I calculated the elastic constant C13 and estimated Vickers hardness of 13 crystals of space group R3m that contain phosphorus with PET-MAD-S 1.6, using UPET, and the table lists the results.

```
crystal      C13 (GPa)  estimated Vickers hardness (GPa)
Al2In3Sb4P        30.0                              3.52
InSiP             35.7                              5.61
AlIn4As2P3        35.9                              4.57
In5Sb2As2P        30.5                              3.53
Al5Sb3P2          33.0                              4.87
AlIn6P7           37.5                              4.81
Al3In2As3P2       34.6                              5.37
In5Sb3P2          30.6                              3.36
Al3B2As3P2        43.0                              9.12
Ga5Sb3P2          29.1                              5.26
Al3In2As2P3       35.1                              5.49
Al7AsP6           37.6                              6.98
Al3Ga2AsP4        36.6                              6.98
```

A higher elastic constant C13 mostly goes with a higher estimated Vickers hardness in this table. The estimated Vickers hardness of AlIn6P7 is lower than that of Al3In2As2P3 (4.81 GPa against 5.49 GPa), even though AlIn6P7 has the higher elastic constant C13 (37.5 GPa against 35.1 GPa). Averaged over the 5 crystals that contain antimony, the elastic constant C13 comes to 30.6 GPa, against 37.0 GPa for the rest. The elastic constant C13 changes direction along the series Al5Sb3P2 33.0 GPa, Ga5Sb3P2 29.1 GPa, In5Sb3P2 30.6 GPa, in which only one element moves down its group. The elastic constant C13 ranges from 29.1 GPa for Ga5Sb3P2 to 43.0 GPa for Al3B2As3P2.